A table of electron affinity, band gap and surface energy for films with (11-20) faces that contain sulfur

Let me start with what is in the table: 8 films with (11-20) faces that contain sulfur and their electron affinity, band gap and surface energy, each value from a GPAW calculation with PBE.

| crystal | crystal structure | film | electron affinity (eV) | band gap (eV) | surface energy (J/m²) |
|---|---|---|---|---|---|
| GaCuSeS(11-20) | P3m1 | 7.9 Å | 4.5 | 0.494 | 0.130 |
| SnPb2TeS2(11-20) | P3m1 | 8.7 Å | 3.5 | 0.967 | 0.183 |
| LiNbS3(11-20) | R3c | 9.5 Å | 5.2 | 1.197 | 0.231 |
| CdSnS3(11-20) | R-3 | 9.9 Å | 5.2 | 1.229 | 0.261 |
| CdS(11-20) | NiAs type | 11.5 Å | 4.7 | 1.415 | 0.247 |
| CdHgS2(11-20) | R3m | 4.2 Å | 4.2 | 1.617 | 0.202 |
| GaCuS2(11-20) | P3m1 | 3.8 Å | 3.3 | 1.889 | 0.303 |
| Mg3TeSeS(11-20) | P3m1 | 6.4 Å | 3.3 | 2.328 | 0.390 |

On the whole, surface energy and band gap go up together, in the sense that crystals whose surface energy is higher mostly have a larger band gap. One exception is CdSnS3(11-20) against CdHgS2(11-20): CdSnS3(11-20) has the higher surface energy (0.261 J/m² against 0.202 J/m²), yet its band gap is smaller, 1.229 eV against 1.617 eV. Of all the crystals here, Mg3TeSeS(11-20) gives the largest band gap, 2.328 eV, and GaCuSeS(11-20) the smallest band gap, 0.494 eV.